The table lists the Fermi velocity and density of states near the Fermi level of 8 crystals that contain carbon, calculated with LDA in GPAW 26.7.0. The structures used here were obtained from an earlier relaxation with r2SCAN. Unlike the other columns, the mean atomic mass comes directly from the formula, not from the calculations.

```
crystal     structure  mean Fermi velocity (×10⁵ m/s)  DOS within 0.2 eV of the Fermi level (states/eV per atom)  mean atomic mass (u)
TaC         rock salt                             9.6                                                        0.3                    96
HfTaC2           R-3m                             7.3                                                        0.3                    96
SiC         rock salt                             4.8                                                        0.2                    20
Hg2C     antifluorite                             4.6                                                        0.3                   138
TaMoSiC           R3m                             3.7                                                        0.8                    79
WSiC2             R3m                             3.4                                                        0.4                    59
Hf2SiC           Imm2                             3.3                                                        0.7                    99
Hf2TaC           Imm2                             2.8                                                        0.8                   137
```

A higher Fermi velocity mostly goes with a lower density of states near the Fermi level. TaC departs from this trend: its Fermi velocity of 9.6 ×10⁵ m/s exceeds the 4.8 ×10⁵ m/s of SiC, yet its density of states near the Fermi level of 0.3 states/eV per atom is higher than the 0.2 states/eV per atom of SiC. The highest Fermi velocity belongs to TaC (9.6 ×10⁵ m/s), the lowest to Hf2TaC (2.8 ×10⁵ m/s). The 4 crystals that contain silicon have a mean Fermi velocity of 3.8 ×10⁵ m/s, the others one of 6.1 ×10⁵ m/s.